**Densities of states near the Fermi level across crystals of space group I422**

Below are r2SCAN+rVV10 values of densities of states near the Fermi level for 7 crystals of space group I422, obtained with VASP. Geometries come from an earlier relaxation with r2SCAN. The mean atomic mass is not a calculated result but follows from the formula.

```
crystal   mean atomic mass (u)  DOS within 0.2 eV of the Fermi level (states/eV per atom)
YIn3Te4                  118.0                                                      0.397
LuGa3Te4                 111.8                                                      0.328
LaGa3Te4                 107.3                                                      0.363
YGa3Te4                  101.1                                                      0.331
YAl3Te4                   85.0                                                      0.568
Al4CuRu                   45.4                                                      0.463
ZnAl4Ni                   38.7                                                      0.330
```

The density of states near the Fermi level is highest for YAl3Te4, at 0.568 states/eV per atom, and lowest for LuGa3Te4, at 0.328 states/eV per atom. Mean atomic mass and density of states near the Fermi level show no clear relation in this table. A mean density of states near the Fermi level of 0.454 states/eV per atom holds for the 3 crystals that contain aluminium, compared with 0.355 states/eV per atom for the others. Replacing one element by its heavier group neighbours changes the density of states near the Fermi level without a consistent direction: YAl3Te4 0.568 states/eV per atom, YGa3Te4 0.331 states/eV per atom, YIn3Te4 0.397 states/eV per atom.